For 8 crystals that contain silicon, the density and volume per atom were computed with SevenNet-l3i5 in SevenNet, and the results appear in the table.

```
crystal     structure  density (g/cm³)  volume per atom (Å³)
Li2Si2O5         Ccc2              2.4                 11.75
SiGe2            P3m1              4.3                 22.49
SiGe2Sn          Pmm2              4.8                 25.43
ZnSiSbAs          R3m              4.8                 25.16
SiGe5Sn2         P3m1              5.0                 25.96
SiGe3O8          Pmmm              5.6                  9.26
NiPtIr2Si4         Pm             10.9                 14.25
ThPt2Si2       P4/nmm             12.4                 18.13
```

The highest density belonged to ThPt2Si2 (12.4 g/cm³), the lowest to Li2Si2O5 (2.4 g/cm³). The volumes per atom did not follow the densities in any evident way. The density followed from two numbers: the mean atomic mass, in u, and the volume per atom, in Å³. Dividing the first by the second and multiplying by 1.6605 gave g/cm³.